For 12 crystals of space group P-62m, densities of states near the Fermi level as calculated with PBEsol using Quantum ESPRESSO. Geometries come from a relaxation with PBE. Unlike the other columns, mean atomic mass follows directly from the formula.

| crystal | mean atomic mass (u) | DOS within 0.2 eV of the Fermi level (states/eV per atom) |
|---|---|---|
| LiCuSi | 33 | 0.327 |
| CaCuSi | 44 | 0.503 |
| Ni6Si2B | 47 | 0.455 |
| ZnCuSi | 52 | 0.395 |
| LiLaNi | 68 | 0.619 |
| ZrNiCu | 71 | 0.753 |
| LaAlNi | 75 | 0.755 |
| LaZnNi | 88 | 0.717 |
| ZrNiSn | 90 | 0.569 |
| TaN | 97 | 0.100 |
| LaNiAg | 102 | 0.572 |
| Au6Si2B | 139 | 0.280 |

Here, knowing mean atomic mass says little about density of states near the Fermi level.